This entry records Poisson's ratio, elastic constant C11 and lattice parameter a of 7 crystals of space group Pm-3n. The values were calculated with r2SCAN, using the unnamed plane-wave code. The mean atomic mass was not calculated but followed from the formula.

```
crystal  Poisson's ratio  C11 (GPa)  mean atomic mass (u)  a (Å)
V3Si              0.4039     246.84                  45.2  4.677
Nb3Bi             0.3125     307.55                 121.9  5.354
Nb3Si             0.3156     312.79                  76.7  5.098
Ta3Si             0.3248     356.78                 142.7  5.098
V3Ni              0.2912     403.89                  52.9  4.635
Cr3Si             0.2370     528.08                  46.0  4.480
AlW3              0.2569     541.02                 144.6  4.971
```

- The highest elastic constant C11 was found for AlW3, at 541.02 GPa. The lowest elastic constant C11 was that of V3Si, at 246.84 GPa.
- In most pairs of crystals, the one with the higher elastic constant C11 had the lower Poisson's ratio.
- Against this tendency, Ta3Si had a higher elastic constant C11 than Nb3Bi (356.78 GPa and 307.55 GPa) but a higher Poisson's ratio (0.3248 and 0.3125).
- Down the group (V3Si 246.84 GPa, Nb3Si 312.79 GPa, Ta3Si 356.78 GPa), the elastic constant C11 went up step by step.